Calculations with LDA in CP2K yield the density and elastic constant C12 of 9 crystals of three elements, which the table collects. Volumes calculated with LDA tend to fall a little below measured ones, so the densities come out slightly high.

```
crystal      structure  density (g/cm³)  C12 (GPa)
NaInBr4           P3m1              4.8       23.5
Cd2TeS           P-4m2              5.6       32.7
Ge3Te2S         I4/mmm              6.0       57.8
Al2InSb3         I-4m2              4.9       23.1
ZrCoAs    half-Heusler              8.0      108.8
HgZnTe2            R3m              7.1       35.9
Sc3InB           Pm-3m              4.5       47.0
Al3CoCu           P3m1              5.0       88.1
CsKS      half-Heusler              3.1       14.9
```

No crystal here exceeds ZrCoAs in density, and none falls below CsKS. Crystals with a higher density tend to have a higher elastic constant C12 as well, though not without exception. The tendency does not hold for HgZnTe2 and Al3CoCu. Although HgZnTe2 has a higher density (7.1 g/cm³, compared with 5.0 g/cm³), its elastic constant C12 is lower: 35.9 GPa against 88.1 GPa.